Crystals with the half-Heusler structure that contain silicon: lattice parameter a and density

Here are 8 crystals with the half-Heusler structure that contain silicon. For each one the table gives the lattice parameter a and density. These are calculated values, from SevenNet-l3i5 runs in SevenNet 0.13.0.

| crystal | a (Å) | density (g/cm³) |
|---|---|---|
| CdPtSi | 6.158 | 9.55 |
| MnAuSi | 6.060 | 8.36 |
| MnPtSi | 5.884 | 9.07 |
| ZnPtSi | 5.882 | 9.42 |
| VPtSi | 5.822 | 9.22 |
| PdPtSi | 5.731 | 11.63 |
| NiPdSi | 5.563 | 7.45 |
| CoWSi | 5.557 | 10.49 |

These crystals show no clear relation between lattice parameter a and density. The highest density belongs to PdPtSi, with 11.63 g/cm³. The lowest density belongs to NiPdSi, with 7.45 g/cm³. With 5.563 Å and 5.557 Å, NiPdSi and CoWSi are nearly level in lattice parameter a. In density they differ clearly: 7.45 g/cm³ against 10.49 g/cm³.